For 10 crystals that contain caesium, volume per atom and density were computed with PBE, using VASP 6.6.1, and are collected below. The column for mean atomic mass is fixed by each formula and was not calculated.

\begin{tabular}{lrrrr}
\hline
crystal & structure & volume per atom (Å³) & density (g/cm³) & mean atomic mass (u) \\
\hline
Cs2Na & I4/mmm & 83.77 & 1.908 & 96.27 \\
Cs3PtSi & P4mm & 62.16 & 3.323 & 124.38 \\
CsSc & P6/mmm & 59.09 & 2.499 & 88.93 \\
Cs3Pt & Cu3Au type & 45.72 & 5.392 & 148.45 \\
CsLa3 & P6\_3/mcm & 41.15 & 5.545 & 137.41 \\
CsMg3 & P4/mmm & 37.64 & 2.270 & 51.46 \\
Cs2Ru & P6/mmm & 36.94 & 5.497 & 122.30 \\
CsAg2 & P4/nmm & 33.15 & 5.821 & 116.22 \\
CsLiCr2Te2S3 & Cm & 29.58 & 3.712 & 66.14 \\
CsPdMo & P4/nmm & 28.93 & 6.416 & 111.76 \\
\hline
\end{tabular}

At the top of the range sits Cs2Na, with a volume per atom of 83.77 Å³. CsPdMo is at the bottom with 28.93 Å³. Set side by side, density and volume per atom mostly run against each other, a higher density going with a smaller volume per atom. Not every pair follows the tendency. The density of CsLa3 is higher than that of CsLiCr2Te2S3 (5.545 g/cm³ versus 3.712 g/cm³), while its volume per atom of 41.15 Å³ is larger than the 29.58 Å³ of CsLiCr2Te2S3. Why is CsLa3 denser than CsLiCr2Te2S3 despite the larger volume per atom? Its atoms are heavier on average (137.41 u versus 66.14 u), which outweighs the extra volume in the ratio that defines density. Volumes from PBE tend to be slightly larger than measured ones, which makes the densities slightly too low.